### Outward shift of the neighbours, maximum shift of a host atom and defect formation energy for a set of copper vacancies

So far, 11 copper vacancies have been calculated with MACE-MPA-0+D3(BJ) in MACE 0.3.16, and their outward shift of the neighbours, maximum shift of a host atom and defect formation energy are listed in the table.

```
crystal	crystal structure	defect	mean outward shift of neighbours (Å)	max. shift of a host atom (Å)	defect formation energy (eV)
CuScO2	P6_3/mmc	Cu vacancy, cell of 31 atoms	0.063	0.063	1.00
GaInCu2O4	P-3m1	Cu vacancy, cell of 31 atoms	0.041	0.056	0.83
AlInCu2O4	P-3m1	Cu vacancy, cell of 31 atoms	0.033	0.060	0.99
Cu3N	ReO3 type	Cu vacancy, cell of 31 atoms	-0.017	0.140	0.82
CdCu2SnS4	I-42m	Cu vacancy, cell of 31 atoms	-0.088	0.122	0.60
CuAg3I4	P-43m	Cu vacancy, cell of 31 atoms	-0.095	0.097	-0.17
Al2CuAgSe4	I-4	Cu vacancy, cell of 31 atoms	-0.112	0.144	-0.07
InCuSe2	I-42d	Cu vacancy, cell of 31 atoms	-0.135	0.137	0.02
MgCu2SnTe4	I-4	Cu vacancy (site 2 of 2), cell of 31 atoms	-0.170	0.183	0.28
InCu7O4	C2/m	Cu vacancy (site 4 of 4), cell of 23 atoms	-0.223	0.268	0.01
Cu2O	Pn-3m	Cu vacancy, cell of 23 atoms	-0.291	0.291	-0.50
```

Ranked by defect formation energy, the Cu vacancy in CuScO2 stands at the top with 1.00 eV and the Cu vacancy in Cu2O at the bottom with -0.50 eV. Where the outward shift of the neighbours is larger, the defect formation energy is usually higher too. For the Cu vacancy in CuAg3I4 and the Cu vacancy in MgCu2SnTe4, things go the other way: the Cu vacancy in CuAg3I4 leads in outward shift of the neighbours with -0.095 Å against -0.170 Å, but its defect formation energy is lower, at -0.17 eV compared with 0.28 eV.